For 8 crystals of three elements, the density and mean nearest-neighbour distance were calculated with LDA using Quantum ESPRESSO. The results are given below. The mean atomic mass is derived from the formula of each crystal and is not a calculated quantity.

| crystal | structure | density (g/cm³) | mean nearest-neighbour distance (Å) | mean atomic mass (u) |
|---|---|---|---|---|
| InAuPd2 | Heusler | 13.743 | 2.741 | 131.2 |
| Mg4SeO3 | Pm-3m | 3.840 | 2.297 | 28.0 |
| YScN2 | R-3m | 5.416 | 2.292 | 40.5 |
| YSc2N3 | I4/mmm | 5.092 | 2.194 | 36.8 |
| InAu2N | P4/mmm | 10.077 | 2.178 | 130.7 |
| GaIn5N6 | Cm | 7.054 | 2.063 | 60.7 |
| Mn3ZnN | Pm-3m | 8.081 | 1.997 | 48.8 |
| TiSi4C5 | R3m | 3.451 | 1.886 | 22.0 |

As a rule, though with exceptions, the crystals with a higher density also have a higher mean atomic mass. Mn3ZnN and GaIn5N6 run against this tendency: Mn3ZnN has the higher density (8.081 g/cm³ against 7.054 g/cm³), yet its mean atomic mass is lower (48.8 u against 60.7 u). Although the atoms of GaIn5N6 are heavier on average than those of Mn3ZnN, GaIn5N6 has the lower density. Its atoms take up more room, 14.279 Å³ against 10.036 Å³, and this accounts for the difference. Crystals that contain indium, 3 in number, average a density of 10.291 g/cm³. The rest average 5.176 g/cm³. The density ranges from 3.451 g/cm³ for TiSi4C5 to 13.743 g/cm³ for InAuPd2.